Consider the 7 crystals of space group P6/mmm in the table below, whose density of states near the Fermi level and net spin moment per atom have been obtained from SCAN calculations run in VASP. The calculations were done on structures relaxed beforehand with a separate method, PBEsol.

```
crystal   DOS within 0.2 eV of the Fermi level (states/eV per atom)  net moment per atom (μB)
NaRu3Si2                                                        0.7                     0.381
LiRu3Si2                                                        0.7                     0.379
GdCo5                                                           1.2                     2.483
YCo5                                                            1.1                     1.296
NdIr3B2                                                         0.1                     0.551
ErGa2                                                           0.8                     0.973
LaCo5                                                           1.2                     1.248
```

The net spin moment per atom is largest for GdCo5, at 2.483 μB, and smallest for LiRu3Si2, at 0.379 μB. Broadly speaking, the crystals with a higher density of states near the Fermi level are also those with a larger net spin moment per atom, though the link is a tendency rather than a rule. A case that runs against it is LiRu3Si2, whose density of states near the Fermi level of 0.7 states/eV per atom exceeds the 0.1 states/eV per atom of NdIr3B2, while its net spin moment per atom of 0.379 μB is smaller than the value for NdIr3B2, 0.551 μB. Among the crystals, 3 contain cobalt. Their mean net spin moment per atom is 1.676 μB, against 0.571 μB for the others.